The table lists the electron affinity and ionisation energy of 10 single layers, calculated with HSE06@PBE in GPAW 26.7.0. Each structure was first relaxed with PBE.

| crystal | electron affinity (eV) | ionisation energy (eV) |
|---|---|---|
| PtSn2Se2S4 | 4.7 | 6.8 |
| BiSbTe3 | 4.3 | 5.4 |
| Pt2SnS6 | 4.2 | 7.1 |
| AlSb | 4.1 | 5.3 |
| MoSeS | 3.7 | 5.7 |
| Si2AsP | 3.4 | 5.9 |
| WTe2 | 3.3 | 4.8 |
| CdSnO2 | 3.2 | 5.3 |
| Sn2Pb2S3O | 2.3 | 4.8 |
| SnPbO2 | 2.0 | 5.3 |

The ionisation energy mostly rises with the electron affinity: a larger electron affinity tends to come with a higher ionisation energy. The trend fails for WTe2 against SnPbO2. With the larger electron affinity (3.3 eV against 2.0 eV), WTe2 has the lower ionisation energy (4.8 eV against 5.3 eV). Averaged over the 4 crystals that contain sulfur, the ionisation energy is 6.1 eV, against 5.3 eV for the remainder.